# Table of density, Fermi velocity and mean nearest-neighbour distance for crystals that contain niobium

For 7 crystals that contain niobium we calculated the density, Fermi velocity and mean nearest-neighbour distance with optB88-vdW in SIESTA 5.4.2, and the results are gathered in the table below.

```
crystal,density (g/cm³),mean Fermi velocity (×10⁵ m/s),mean nearest-neighbour distance (Å)
TaNbMo2 (P2/m),11.5,6.1,2.7705
NbAlW2 (Heusler),12.4,4.4,2.7709
NbVSi2 (Pmmm),5.6,4.8,2.5679
NbGa3 (I4/mmm),7.7,3.3,2.7162
NbS2 (R-3m),4.3,4.1,2.4936
NbIr3 (Cu3Au type),18.4,6.0,2.7756
NbN (rock salt),8.1,8.3,2.2184
```

The largest mean nearest-neighbour distance in the table belongs to NbIr3 (2.7756 Å), and the smallest to NbN (2.2184 Å). The density and the mean nearest-neighbour distance broadly move together here, with a higher density typically paired with a larger mean nearest-neighbour distance. One exception to this is NbN, which has a higher density than NbVSi2 (8.1 g/cm³ against 5.6 g/cm³), yet its mean nearest-neighbour distance of 2.2184 Å is smaller than the 2.5679 Å of NbVSi2.